Formation energy, elastic constant C44 and basal-plane thermal expansion coefficient at 300 K of crystals of space group P6_3mc

The table lists the formation energy, elastic constant C44 and basal-plane thermal expansion coefficient at 300 K of 10 crystals of space group P6_3mc, which we calculate with PBEsol in VASP 6.6.1.

| crystal | formation energy (eV/atom) | C44 (GPa) | basal-plane thermal expansion coefficient at 300 K (×10⁻⁶/K) |
|---|---|---|---|
| HgS | −0.17 | 13.28 | 1.66 |
| CdS | −0.62 | 15.06 | 3.44 |
| ZnS | −0.81 | 29.37 | 6.64 |
| KSnBi | −0.27 | 12.60 | 7.18 |
| KSnSb | −0.33 | 13.54 | 8.83 |
| KSnP | −0.37 | 17.04 | 10.49 |
| KSnAs | −0.39 | 15.73 | 10.62 |
| NaSnN | −0.18 | 15.34 | 11.31 |
| NaSnP | −0.31 | 13.48 | 12.65 |
| NaSnAs | −0.31 | 12.91 | 13.83 |

A higher formation energy largely goes together with a lower elastic constant C44, though not for every pair of crystals. Compared with NaSnP, NaSnN has a higher formation energy (−0.18 eV/atom against −0.31 eV/atom) but a higher elastic constant C44 (15.34 GPa against 13.48 GPa), contrary to the trend. HgS and KSnBi form a further counterexample. Although HgS has the higher formation energy (−0.17 eV/atom versus −0.27 eV/atom), it has a higher elastic constant C44, with 13.28 GPa against 12.60 GPa for KSnBi. ZnS has the highest elastic constant C44 in the table (29.37 GPa), and KSnBi has the lowest elastic constant C44 (12.60 GPa). Separating the 3 crystals that contain sulfur from the rest gives mean values of elastic constant C44 of 19.24 GPa and 14.38 GPa, respectively. Moving one element down its group gives the series ZnS 29.37 GPa, CdS 15.06 GPa, HgS 13.28 GPa, and the elastic constant C44 drops at each step.